For 6 crystals of space group Cc, the Debye temperature, mean nearest-neighbour distance and Young's modulus were calculated with PET-OMAD-S using UPET, and the results are collected in the table below.

```json
[
  {"crystal": "Si3Ge3N8", "elastic Debye temperature (K)": 729.9, "mean nearest-neighbour distance (Å)": 1.76, "Young's modulus (GPa)": 269},
  {"crystal": "HfSiGeN4", "elastic Debye temperature (K)": 494.2, "mean nearest-neighbour distance (Å)": 1.80, "Young's modulus (GPa)": 204},
  {"crystal": "Ga2BP3", "elastic Debye temperature (K)": 514.1, "mean nearest-neighbour distance (Å)": 2.10, "Young's modulus (GPa)": 158},
  {"crystal": "SiSe2", "elastic Debye temperature (K)": 207.0, "mean nearest-neighbour distance (Å)": 2.29, "Young's modulus (GPa)": 33},
  {"crystal": "Ga2TeSeS", "elastic Debye temperature (K)": 216.5, "mean nearest-neighbour distance (Å)": 2.39, "Young's modulus (GPa)": 43},
  {"crystal": "Zn3CdHgTe5", "elastic Debye temperature (K)": 182.1, "mean nearest-neighbour distance (Å)": 2.67, "Young's modulus (GPa)": 48}
]
```

Sorting the table by Young's modulus shows the mean nearest-neighbour distance generally decreasing, with some exceptions. Compare Zn3CdHgTe5 with SiSe2: the former has the higher Young's modulus, at 48 GPa against 33 GPa, but its mean nearest-neighbour distance of 2.67 Å is larger than the 2.29 Å of SiSe2. Averaged over the 3 crystals that contain silicon, the Young's modulus is 169 GPa. The remaining crystals average 83 GPa. The Young's modulus ranges from 33 GPa for SiSe2 to 269 GPa for Si3Ge3N8.